### Point defects in crystals that contain sulfur and their maximum atomic spin moment and maximum gap near the Fermi level

Here we collect the maximum atomic spin moment and maximum gap near the Fermi level of 7 point defects in crystals that contain sulfur. The values come from calculations with LDA, run in SIESTA 5.4.2. A separate relaxation with r2SCAN+D3(BJ) gave the crystal structures used here.

```
crystal      crystal structure                                                       defect  max. spin moment of an atom (μB)  max. gap near the Fermi level (eV)
Ga2In2Se3S                P3m1                                   Mn-doped, cell of 32 atoms                               4.1                                0.27
SbSI                      Pnma                                   Se-doped, cell of 24 atoms                               0.5                                1.18
Ga2SeS                     R3m  Se-on-Ga antisite (next to 1 Ga and 3 Se), cell of 28 atoms                               0.4                                0.76
SnS2                 CdI2 type                                    B-doped, cell of 27 atoms                               0.3                                0.81
BiSI                      Pnma                           Bi-on-S antisite, cell of 24 atoms                               0.3                                0.72
Hg3Bi2S2Cl8               C2/m                                                     16.7% Pb                               0.2                                2.60
Hf2SeS3                   P3m1                     far pair of Cl dopants, cell of 24 atoms                               0.0                                0.53
```

There is no clear trend between the maximum gap near the Fermi level and the maximum atomic spin moment among these crystals. The smallest maximum atomic spin moment belongs to Hf2SeS3 (far pair of Cl dopants) (0.0 μB). The largest belongs to Mn-doped Ga2In2Se3S (4.1 μB).